### Calculated distance to the site's neighbours and change in volume per atom for point defects in crystals that contain lanthanum

The numbers below are calculated, not measured. They give distance to the site's neighbours and change in volume per atom for 9 point defects in crystals that contain lanthanum, from PBEsol runs in VASP 6.6.1.

```
crystal     crystal structure                      defect  mean distance to neighbours (Å)  change in volume (%)
LaScAl4                  Pmma  Si-doped, cell of 24 atoms                           2.7048                −0.917
La2BiO2                I4/mmm  Nd-doped, cell of 25 atoms                           2.3040                −0.779
LaTaO4                 Cmc2_1  Nb-doped, cell of 24 atoms                           1.9849                −0.191
La3FeO6                Cmc2_1                     4.17% N                           1.7349                 0.128
LaOs4As12                Im-3  Ag-doped, cell of 34 atoms                           2.5667                 1.243
La2FeCoSi2              P-4m2  Au-doped, cell of 24 atoms                           2.4935                 1.592
La2Br3Cl3                  Pm                    16.7% Se                           3.3275                 1.858
LaYP2O8                 I-4m2                      25% Ge                           1.7537                 2.934
LaTaN2O                  Fmmm  Si-doped, cell of 30 atoms                           2.3610                 4.278
```

Si-doped LaScAl4 has the smallest change in volume per atom here, −0.917 %. At the other end is Si-doped LaTaN2O, with 4.278 %. I see no clear link between distance to the site's neighbours and change in volume per atom in this table. La3FeO6 with 4.17% N and LaYP2O8 with 25% Ge have nearly the same distance to the site's neighbours, 1.7349 Å and 1.7537 Å. Their changes in volume per atom differ clearly: 0.128 % against 2.934 %.